The table lists the Debye temperature, volume per atom and longitudinal speed of sound of 7 crystals that contain tantalum, calculated with PBEsol in the unnamed code.

```
crystal            elastic Debye temperature (K)  volume per atom (Å³)  longitudinal speed of sound (km/s)
Ta4CrRu3N4 (I4mm)                          509.5                  11.5                                 6.3
Ta2V2CN (P3m1)                             493.8                  12.0                                 6.2
TaAlFe2 (Heusler)                          532.5                  12.5                                 6.4
TaFeRu2 (Heusler)                          403.2                  14.2                                 5.6
TaIrWMo (F-43m)                            305.6                  15.6                                 4.9
TaAs2 (I4/mmm)                             373.5                  16.3                                 5.0
SrTaNiAs2 (I-4m2)                          230.7                  20.0                                 3.8
```

In most cases, the crystal with the higher Debye temperature has the smaller volume per atom. This does not hold for TaAlFe2 and Ta4CrRu3N4. The Debye temperature of TaAlFe2, 532.5 K, exceeds the 509.5 K of Ta4CrRu3N4, but the volume per atom of TaAlFe2 is larger: 12.5 Å³ against 11.5 Å³. Range of the volume per atom: from 11.5 Å³ for Ta4CrRu3N4 to 20.0 Å³ for SrTaNiAs2.